**Films that contain oxygen: band gap and surface energy**

For this table we took 10 films that contain oxygen and ran PBE+D3(BJ) calculations in SIESTA 5.4.2 to get their band gap and surface energy.

```
crystal         crystal structure    film  band gap (eV)  surface energy (J/m²)
Li2O(110)            antifluorite   8.2 Å          3.656                   1.63
Ba2LaSbO6(010)               C2/m   9.1 Å          2.137                   1.52
MgSiO3(0001)                  R-3   9.2 Å          4.864                   1.50
RbAlO2(010)                Pna2_1   4.0 Å          2.286                   1.39
ZnCdO2(11-20)                 R3m   8.4 Å          0.878                   1.07
La2O3(0001)                 P-3m1   5.9 Å          4.067                   1.05
Ag2O(111)                   Pn-3m   5.6 Å          0.669                   0.85
BaBiBrO2(100)                I4mm   8.1 Å          1.893                   0.75
KCaCO3F(11-20)              P-6m2  10.2 Å          4.389                   0.68
Li2SO4(001)                P2_1/c   8.0 Å          5.854                   0.48
```

- Li2O(110) stood out with the highest surface energy of the set, 1.63 J/m², and Li2SO4(001) with the lowest surface energy, 0.48 J/m².
- Here band gap did not follow surface energy in either direction in any clear way.
- ZnCdO2(11-20) had a surface energy of 1.07 J/m² and La2O3(0001) one of 1.05 J/m², nearly equal, yet the band gap of ZnCdO2(11-20) was 0.878 eV and that of La2O3(0001) was 4.067 eV.